## Computed band gap and surface energy of selected films that contain magnesium

Listed below are the calculated band gap and surface energy of 11 films that contain magnesium. The calculations were done with r2SCAN in the unnamed code.

```
crystal          crystal structure    film  band gap (eV)  surface energy (J/m²)
Mg2Pt(101)                  I4/mcm  10.5 Å            0.0                   1.23
MgGa2SiN4(100)               I-42m   4.5 Å            0.0                   3.40
MgIn3(100)                  I4/mmm   6.9 Å            0.0                   0.52
Mg4NiO5(100)                  C2/m   8.6 Å            0.0                   3.43
MgHgS2(110)                 P4/mmm   8.1 Å            0.0                   0.35
CaMg2Sb2(10-11)              P-3m1   7.1 Å            1.4                   0.78
MgTe(10-10)              NiAs type  14.5 Å            1.7                   0.48
SrMg2As2(10-11)              P-3m1  10.1 Å            1.9                   0.56
MgZn3O4(11-20)                 R3m   8.1 Å            2.0                   1.24
MgZn2Te3(100)                 Imm2  10.9 Å            2.4                   0.33
MgSiO3(11-20)                  R-3   7.1 Å            4.2                   1.57
```

At the two ends of the range in surface energy are Mg4NiO5(100), with 3.43 J/m², and MgZn2Te3(100), with 0.33 J/m². No clear trend links the surface energy to the band gap in this table. The 3 crystals that contain oxygen have a mean surface energy of 2.08 J/m², compared with 0.96 J/m² for the remaining crystals.